### Table of elastic constant C11, elastic constant C12 and volume per atom for a set of crystals of two elements

For 12 crystals of two elements, the elastic constant C11, elastic constant C12 and volume per atom have been calculated with MACE-MPA-0, using MACE. The results are collected in the table below.

| crystal | C11 (GPa) | C12 (GPa) | volume per atom (Å³) |
|---|---|---|---|
| AlRu3 (Fm-3m) | 259.3 | 293.5 | 13.9 |
| Co3Pd (R-3m) | 334.4 | 135.5 | 12.2 |
| Si3Sn (P-4m2) | 119.9 | 41.7 | 24.0 |
| RbF (rock salt) | 49.1 | 10.2 | 23.4 |
| Rh2P (antifluorite) | 469.7 | 116.2 | 14.0 |
| Fe4Pd (R-3m) | 273.9 | 126.4 | 12.7 |
| Mn2Al (I4/mmm) | 249.5 | 81.5 | 11.7 |
| CdO (wurtzite) | 126.6 | 90.0 | 17.0 |
| ThNi2 (cubic Laves) | 127.0 | 98.9 | 16.6 |
| Al5Co (R-3c) | 146.2 | 80.1 | 14.4 |
| Al2Pt (P4/mmm) | 232.9 | 46.1 | 17.6 |
| Ti2Ni (antifluorite) | 140.1 | 90.4 | 16.2 |

Of the crystals in the table, Si3Sn has the largest volume per atom, at 24.0 Å³, and Mn2Al the smallest, at 11.7 Å³. The table shows a tendency for the elastic constant C11 to decrease as the volume per atom increases, though not without exceptions.

The comparison of Rh2P with Mn2Al runs against this tendency. Although the volume per atom of Rh2P is larger, at 14.0 Å³ compared with 11.7 Å³, its elastic constant C11 of 469.7 GPa is higher than the 249.5 GPa of Mn2Al. The tendency is not followed by Al2Pt and ThNi2 either. For Al2Pt the volume per atom is 17.6 Å³ and for ThNi2 it is 16.6 Å³, so that Al2Pt has the larger volume per atom. Its elastic constant C11, however, is higher: 232.9 GPa for Al2Pt against 127.0 GPa for ThNi2. An almost identical volume per atom, 13.9 Å³ for AlRu3 and 14.0 Å³ for Rh2P, does not lead to a similar elastic constant C11. The values are 259.3 GPa and 469.7 GPa.